## Calculated effective hole mass and minimum direct gap of crystals that contain aluminium

Using GLLB-SC as implemented in GPAW 26.7.0, we computed the effective hole mass and minimum direct gap of 17 crystals that contain aluminium. The table below summarizes these values. All structures had previously been relaxed with PBEsol, a different method from the one used for the properties.

```
crystal       structure  hole mass (mₑ)  minimum direct gap (eV)
ScAlN2            P-4m2            2.30                     5.22
GaAl3N4           P-43m            0.68                     5.45
YAl7N8             Cmmm            0.62                     5.59
GaAl3N4            C2/m            0.60                     4.40
Ga3AlN4           I-42m            0.48                     3.82
AlGaIn2N4            Cm            0.42                     1.44
AlP         zinc blende            0.39                     4.74
Al6SbAs2P3           C2            0.33                     2.01
AlAs           wurtzite            0.32                     3.11
Al4Ga4AsP7         P3m1            0.31                     2.13
Al4GaInAs6         P3m1            0.28                     1.32
AlGa5P6            P3m1            0.27                     2.83
Al4Sb3As             Cm            0.23                     1.74
Al3GaSb4          P-4m2            0.18                     1.51
Al2GaSb3          I-4m2            0.16                     1.29
Ga3AlAs4          P-43m            0.16                     1.48
AlGa3Sb4          P-43m            0.09                     0.72
```

- The effective hole mass ranges from 0.09 mₑ for AlGa3Sb4 up to 2.30 mₑ for ScAlN2.
- The minimum direct gap and the effective hole mass largely move together, so a larger minimum direct gap mostly comes with a larger effective hole mass.
- The trend does not hold for AlGa5P6 and AlGaIn2N4. Although the minimum direct gap of AlGa5P6, 2.83 eV, is larger than that of AlGaIn2N4, 1.44 eV, its effective hole mass is smaller, at 0.27 mₑ against 0.42 mₑ.
- The same kind of exception also appears for Al3GaSb4 and Al4GaInAs6, where the larger minimum direct gap belongs to Al3GaSb4 (1.51 eV against 1.32 eV) and yet the effective hole mass of Al3GaSb4 is smaller, at 0.18 mₑ compared with 0.28 mₑ for Al4GaInAs6.